Below are 10 crystals that contain oxygen with their density, net spin moment per atom, volume per atom and band gap. Each value was computed in VASP at the PBEsol level. With PBEsol, calculated band gaps usually come out below the measured ones.

```
crystal	structure	density (g/cm³)	net moment per atom (μB)	volume per atom (Å³)	band gap (eV)
LiMnPO4	P-42c	2.98	0.71	12.5	1.96
CrIrO4	Cmmm	8.52	0.00	10.0	0.00
La2YTiO6	P3m1	6.17	0.10	13.7	0.00
Ti2NbVO8	Cm	4.18	0.17	12.2	0.00
BaMnWSiO6	F-43m	6.67	0.38	12.4	0.00
TiRuPb4O8	Cmmm	9.47	0.14	13.8	0.00
TiNbO4	Pnc2	5.18	0.16	10.9	0.00
Ba2YRuO6	Fm-3m	6.48	0.29	14.4	0.00
MgCu6O7	C2/m	6.70	0.08	9.2	0.00
Cr3MoO8	P2/m	5.38	0.59	9.8	0.00
```

In this set, the net spin moment per atom does not follow the volume per atom.